## Table of change in volume per atom and maximum gap near the Fermi level for point defects in crystals that contain carbon

Calculations with HSE06 in the unnamed code gave the change in volume per atom and maximum gap near the Fermi level of 7 point defects in crystals that contain carbon, which are collected in this table.

| crystal | crystal structure | defect | change in volume (%) | max. gap near the Fermi level (eV) |
|---|---|---|---|---|
| LaCO | C2/m | Y-doped, cell of 24 atoms | −2.340 | 4.45 |
| Al4SeC2S | I-4 | Cl-doped, cell of 64 atoms | −0.270 | 2.20 |
| AgCSN | Pnnm | Se-doped, cell of 64 atoms | 0.771 | 3.38 |
| SiC | R3m | 3.57% In | 1.743 | 2.02 |
| C | diamond | Co-doped, cell of 54 atoms | 2.552 | 3.15 |
| Al4CO4 | Cmc2_1 | 6.25% Pb | 2.613 | 1.76 |
| SrB2C2 | I4/mcm | Ga-doped, cell of 40 atoms | 3.214 | 0.80 |

No crystal in the table had a maximum gap near the Fermi level above that of Y-doped LaCO, which was 4.45 eV, or below that of Ga-doped SrB2C2, which was 0.80 eV. Where the maximum gap near the Fermi level was larger, the change in volume per atom was usually smaller. Se-doped AgCSN and Cl-doped Al4SeC2S went against this. With a maximum gap near the Fermi level of 3.38 eV, Se-doped AgCSN exceeded Cl-doped Al4SeC2S, at 2.20 eV, yet the change in volume per atom of Se-doped AgCSN was 0.771 % and thus larger than the −0.270 % of Cl-doped Al4SeC2S.